# Mean nearest-neighbour distance and density of crystals that contain aluminium

We calculated the mean nearest-neighbour distance and density of 14 crystals that contain aluminium with rev-vdW-DF2, using VASP 6.6.1, and the results are collected in the table. The mean atomic mass in the table is taken from the formula rather than from the calculations.

```
crystal             mean nearest-neighbour distance (Å)  mean atomic mass (u)  density (g/cm³)
AlIn2B3N6 (P-6)                                   1.601                    31            4.048
Al4B4PN7 (Pmm2)                                   1.609                    18            2.375
Al3InB2N6 (Cm)                                    1.669                    25            3.546
Al2B4As3N3 (Amm2)                                 1.705                    30            3.336
YAlB2N4 (P3m1)                                    1.750                    24            4.284
AlB2P3 (Fmm2)                                     1.921                    24            2.061
AlB5P6 (Pm)                                       1.995                    22            2.826
AlSiS (R-3m)                                      2.340                    29            2.240
Al2In4Sb3N3 (P3m1)                                2.340                    77            6.105
AlPSe3 (R-3)                                      2.420                    59            4.349
Al2CuPbS5 (P3m1)                                  2.468                    54            4.789
AlAs (zinc blende)                                2.473                    51            3.634
LaAl3Ag (I4mm)                                    2.700                    66            5.191
AlPbTe3 (P-31m)                                   2.853                   123            6.438
```

- There is a tendency here: where the mean atomic mass is higher, the mean nearest-neighbour distance is mostly larger as well.
- AlIn2B3N6 does not fit this tendency: its mean atomic mass is higher than that of AlB5P6 (31 u against 22 u), yet its mean nearest-neighbour distance is smaller (1.601 Å against 1.995 Å).
- No crystal in the table exceeds AlPbTe3 in mean nearest-neighbour distance, which reaches 2.853 Å there, and none falls below AlIn2B3N6, at 1.601 Å.

It should be said that such calculations cannot tell us whether each of these crystals can actually be made. Some are known only on paper.